Table: band gap, mean nearest-neighbour distance and effective electron mass for crystals that contain selenium

This table lists the band gap, mean nearest-neighbour distance and effective electron mass of 10 crystals that contain selenium. All values were calculated with rev-vdW-DF2 in VASP.

| crystal | structure | band gap (eV) | mean nearest-neighbour distance (Å) | electron mass (mₑ) |
|---|---|---|---|---|
| Ge4Sn4Te2Se5S | Pm | 0.56 | 2.67 | 0.3 |
| Pb2Bi2Se5 | P-3m1 | 0.35 | 2.98 | 0.1 |
| Y2Se3 | Pnma | 0.35 | 2.89 | 0.4 |
| WTeSe | Pnnm | 0.83 | 2.61 | 0.4 |
| ScGeBi3Se7 | P3m1 | 0.58 | 2.82 | 0.2 |
| MgPbSe2 | Cm | 0.62 | 2.68 | 0.1 |
| ZrSnSe3S | P3m1 | 0.41 | 2.67 | 0.4 |
| Bi2SeO2 | R3m | 1.21 | 2.52 | 0.3 |
| Sn3Se5S | P31m | 0.44 | 2.69 | 0.3 |
| Mg4SnTeSe4 | R3m | 0.50 | 2.80 | 0.3 |

Now compare band gap and mean nearest-neighbour distance. Crystals with a larger band gap mostly have a smaller mean nearest-neighbour distance. This is a tendency, not a strict rule. Here is a case that breaks the rule. ScGeBi3Se7 has a band gap of 0.58 eV, ZrSnSe3S one of 0.41 eV. So the band gap is larger for ScGeBi3Se7. Its mean nearest-neighbour distance is 2.82 Å, though, and that is larger than 2.67 Å for ZrSnSe3S.